## Debye temperature and volume per atom across crystals that contain aluminium

The table lists Debye temperature and volume per atom for 10 crystals that contain aluminium, all computed with PBEsol in GPAW.

| crystal | elastic Debye temperature (K) | volume per atom (Å³) |
|---|---|---|
| Cs2AlInCl6 (Fm-3m) | 173.81 | 29.664 |
| Al3Bi2As (P3m1) | 232.40 | 28.764 |
| AlGa2Sb2As (P3m1) | 275.56 | 26.857 |
| Al2In2BiP3 (Amm2) | 282.41 | 25.333 |
| AlSb (NiAs type) | 234.58 | 22.972 |
| AlB2Sb3 (Imm2) | 380.15 | 21.095 |
| AlGaS3 (R3c) | 454.30 | 17.628 |
| Li2AlAg (F-43m) | 367.57 | 15.239 |
| Ti2AlRu (P4/mmm) | 398.90 | 14.905 |
| Al3InN4 (P-43m) | 674.16 | 11.624 |

A higher Debye temperature usually goes with a smaller volume per atom. AlGa2Sb2As breaks the pattern relative to AlSb, with a higher Debye temperature (275.56 K vs 234.58 K) but a larger volume per atom (26.857 Å³ vs 22.972 Å³).